Crystals of space group P4/mmm, calculated reflectance at 589 nm, median optical transition energy, extinction coefficient at 193 nm and refractive index at 193 nm

For 8 crystals of space group P4/mmm, the reflectance at 589 nm, median optical transition energy, extinction coefficient at 193 nm and refractive index at 193 nm were calculated with r2SCAN (shifted to the G0W0@r2SCAN gap). The calculations were run in VASP 6.6.1, and the results are collected in the table.

```
crystal    reflectance at 589 nm (%)  median optical transition energy (eV)  extinction coefficient at 193 nm  refractive index at 193 nm
ZrTiPb2O6                       19.0                                  7.169                             1.837                       2.405
Ca2ZrTiO6                       12.3                                  8.969                             1.051                       2.091
Sr2ZrTiO6                       12.6                                  9.375                             0.816                       1.944
Ba2ZrTiO6                       14.0                                  9.440                             0.616                       2.081
Ba2HfTiO6                       13.7                                  9.664                             0.584                       2.002
Ba2ZrHfO6                       11.6                                 10.574                             0.431                       2.674
SrCaZr2O6                       10.6                                 10.174                             0.311                       2.701
SrCaSn2O6                        9.0                                 10.993                             0.187                       2.140
```

Extinction coefficient at 193 nm and median optical transition energy tend to run in opposite directions: where the extinction coefficient at 193 nm is higher, the median optical transition energy is mostly lower. Ba2ZrHfO6 and SrCaZr2O6 go against this. Although the extinction coefficient at 193 nm of Ba2ZrHfO6 (0.431) is higher than that of SrCaZr2O6 (0.311), a higher median optical transition energy is obtained for Ba2ZrHfO6: 10.574 eV against 10.174 eV. A mean median optical transition energy of 8.923 eV is found for the 5 crystals that contain titanium, compared with 10.580 eV for the rest. When one element is replaced by the next one down its group, the median optical transition energy rises at each step: Ca2ZrTiO6 8.969 eV, Sr2ZrTiO6 9.375 eV, Ba2ZrTiO6 9.440 eV. The highest median optical transition energy in the table is found for SrCaSn2O6 (10.993 eV), the lowest for ZrTiPb2O6 (7.169 eV).

Calculations of this kind do not show whether all of these crystals can be made. Some of them exist only on paper.